## Calculated longitudinal speed of sound, formation energy and transverse speed of sound of crystals of three elements

Using VASP and r2SCAN, we calculated the longitudinal speed of sound, formation energy and transverse speed of sound of 6 crystals of three elements, and the table that follows lists them for each crystal.

| crystal | longitudinal speed of sound (km/s) | formation energy (eV/atom) | transverse speed of sound (km/s) |
|---|---|---|---|
| BaRuO3 (cubic perovskite) | 6.4 | −2.0602 | 3.60 |
| GaInP2 (P3m1) | 5.4 | −0.3966 | 3.09 |
| PtSnS4 (P2/m) | 4.8 | −0.2435 | 2.36 |
| MgSO4 (Cmcm) | 7.2 | −2.1531 | 4.36 |
| Ga6As5N (P31m) | 5.3 | −0.3955 | 3.10 |
| CoPdO2 (R-3m) | 6.7 | −1.0979 | 3.44 |

On the whole, the transverse speed of sound falls as the formation energy rises: where the formation energy is higher, the transverse speed of sound is usually lower. Not every pair follows the trend. Compare Ga6As5N and GaInP2: the formation energy is −0.3955 eV/atom for Ga6As5N and −0.3966 eV/atom for GaInP2, while the transverse speed of sound is 3.10 km/s and 3.09 km/s, so here the transverse speed of sound is higher for the crystal whose formation energy is higher.